Below, 13 point defects in crystals that contain hafnium are compared by their outward shift of the neighbours and maximum shift of a host atom, each calculated with MACE-MPA-0 as implemented in MACE 0.3.16.

| crystal | crystal structure | defect | mean outward shift of neighbours (Å) | max. shift of a host atom (Å) |
|---|---|---|---|---|
| HfTiAl4O10 | Amm2 | Al vacancy (site 1 of 2), cell of 47 atoms | 0.20 | 0.281 |
| ZrHfO4 | C2/m | Hf vacancy, cell of 35 atoms | 0.20 | 0.293 |
| HfSiGe2O8 | P2 | Ge vacancy (site 1 of 2), cell of 23 atoms | 0.13 | 0.264 |
| ZrHfC2 | R-3m | Hf-on-Zr antisite, cell of 28 atoms | -0.02 | 0.018 |
| ZrHf2Si4SnO16 | Immm | Hf-on-Si antisite (site 2 of 2), cell of 24 atoms | 0.20 | 0.330 |
| ZrHfN2F2 | P-4m2 | Hf vacancy, cell of 23 atoms | 0.10 | 0.439 |
| Hf2InPt2Sb | I-42d | In vacancy, cell of 23 atoms | -0.03 | 0.064 |
| HfTi2Nb2N5 | C2/m | Hf-on-Nb antisite, cell of 30 atoms | -0.05 | 0.110 |
| ZrHfN2 | P-3m1 | Hf vacancy (site 1 of 2), cell of 35 atoms | 0.11 | 0.116 |
| HfTi3O8 | Cmmm | Ti vacancy (site 2 of 2), cell of 23 atoms | 0.20 | 0.207 |
| ZrHfTiN3 | P3m1 | Hf-on-Ti antisite, cell of 24 atoms | 0.03 | 0.038 |
| Sr2HfTiO6 | I4/m | Ti-on-Hf antisite, cell of 40 atoms | -0.07 | 0.141 |
| HfO2 | P4_2/mnm | Hf vacancy, cell of 23 atoms | 0.19 | 0.224 |

Taken as a group, the 7 crystals that contain oxygen show a mean outward shift of the neighbours of 0.15 Å. For the remaining crystals the mean is 0.02 Å. Looking down the table, the crystals with a larger maximum shift of a host atom mostly show a larger outward shift of the neighbours as well. Not every crystal follows this pattern. Compare the Hf vacancy in ZrHfN2F2 and the Ti vacancy in HfTi3O8, whose maximum shift of a host atom values are 0.439 Å and 0.207 Å, respectively. Although the maximum shift of a host atom of the Hf vacancy in ZrHfN2F2 is larger, its outward shift of the neighbours (0.10 Å) is smaller than that of the Ti vacancy in HfTi3O8 (0.20 Å). Likewise, the maximum shift of a host atom of the Ti-on-Hf antisite in Sr2HfTiO6 (0.141 Å) is larger than that of the Hf-on-Ti antisite in ZrHfTiN3 (0.038 Å), even though the outward shift of the neighbours of the Ti-on-Hf antisite in Sr2HfTiO6 is smaller: -0.07 Å against 0.03 Å.